## Calculated effective hole mass and band gap of crystals of space group R3m

The following table gives 10 crystals of space group R3m together with their effective hole mass and band gap, as obtained from PBEsol calculations run in VASP 6.6.1.

| crystal | hole mass (mₑ) | band gap (eV) |
|---|---|---|
| Ba3TaNbO8 | 2.163 | 4.45 |
| K3LiNb4O12 | 1.542 | 2.26 |
| MgZn3SeS3 | 0.375 | 1.58 |
| Al7As6P | 0.259 | 1.28 |
| MgZn2Ga2O6 | 0.940 | 1.20 |
| Si4GeSn3C8 | 0.455 | 0.84 |
| YScGa2N4 | 0.492 | 0.64 |
| CdSnTe2 | 0.358 | 0.47 |
| Zn4PbTe4Se | 0.318 | 0.34 |
| Zn3Hg2S5 | 0.215 | 0.31 |

- Ba3TaNbO8 stands out with the largest band gap in the table (4.45 eV), while the smallest band gap belongs to Zn3Hg2S5 (0.31 eV).
- Crystals with a larger effective hole mass tend to have a larger band gap as well, although the trend is not strict.
- One exception is worth pointing out: YScGa2N4 has a larger effective hole mass than Al7As6P (0.492 mₑ against 0.259 mₑ), but its band gap is smaller, 0.64 eV compared with 1.28 eV.
- It helps to split the table in two. Of the crystals, 3 contain oxygen, and their mean band gap is 2.64 eV, whereas the other crystals have a mean of 0.78 eV.

Not every crystal in this list is necessarily one that can be made. Calculations of this kind cannot settle that question, and some of the crystals exist only on paper.